Each row of the table belongs to one of 11 crystals of three elements and shows its maximum zone-centre phonon frequency without LO shift, density and volume per atom, as SevenNet calculates them with SevenNet-0+D3(BJ).

```
crystal          max. phonon at Γ, no LO shift (cm⁻¹)  density (g/cm³)  volume per atom (Å³)
In4Sb3P (P-4m2)                                   269              5.5                  32.5
CaZnCl4 (P2/m)                                    276              2.8                  24.2
GeSnO4 (Cmmm)                                     776              6.4                  11.0
ZrHfO4 (P-4m2)                                    640              8.2                  11.2
AlGaSe3 (Cm)                                      385              5.0                  22.2
HfWO5 (Pmn2_1)                                    945              7.3                  14.5
Au2SO4 (Fddd)                                     969              7.0                  16.6
MgSnN2 (R3m)                                      649              5.0                  14.1
CaInAs (P3m1)                                     179              4.8                  26.4
GaInS2 (R3m)                                      318              4.4                  23.6
KNaF2 (R-3m)                                      284              2.7                  15.5
```

The lowest density belongs to KNaF2 (2.7 g/cm³), the highest density to ZrHfO4 (8.2 g/cm³). When we move to crystals whose density is higher, the maximum zone-centre phonon frequency without LO shift mostly becomes higher too.

The tendency does not hold for In4Sb3P and GaInS2. Although In4Sb3P has a higher density (5.5 g/cm³ against 4.4 g/cm³), its maximum zone-centre phonon frequency without LO shift is lower than that of GaInS2 (269 cm⁻¹ against 318 cm⁻¹). Compare CaInAs with KNaF2 as well. Here the higher density belongs to CaInAs (4.8 g/cm³, while KNaF2 has 2.7 g/cm³), and still CaInAs shows a lower maximum zone-centre phonon frequency without LO shift, namely 179 cm⁻¹ against 284 cm⁻¹. On average, the density is 7.2 g/cm³ for the 4 crystals that contain oxygen and 4.3 g/cm³ for the rest.